## Computed band gaps for crystals of space group Cmmm

Below are 7 crystals of space group Cmmm. Their band gaps were calculated with LDA. The program was FLEUR. The crystal structures were relaxed beforehand with r2SCAN. Note the difference between the columns. The mean atomic mass follows from the formula, not from the calculations.

| crystal | mean atomic mass (u) | band gap (eV) |
|---|---|---|
| NbV3C4 | 36.7 | 0.000 |
| TiSi | 38.0 | 0.000 |
| ScAlGa2N4 | 33.4 | 0.203 |
| Y2Sc5InN8 | 39.3 | 0.379 |
| Sr2I2O | 89.0 | 2.307 |
| Sr2Br2O | 70.2 | 3.000 |
| Sr2Cl2O | 52.4 | 3.237 |

The band gap falls steadily in the series Sr2Cl2O 3.237 eV, Sr2Br2O 3.000 eV, Sr2I2O 2.307 eV. Here one element is replaced by heavier members of its group. Crystals with a higher mean atomic mass mostly have a larger band gap as well.

The tendency does not hold for Sr2I2O and Sr2Cl2O. The mean atomic mass of Sr2I2O is 89.0 u, that of Sr2Cl2O is 52.4 u. The band gap of Sr2I2O is 2.307 eV, that of Sr2Cl2O is 3.237 eV, so it is smaller for Sr2I2O. The mean band gap is 2.848 eV for the 3 crystals that contain oxygen. It is 0.146 eV for the others.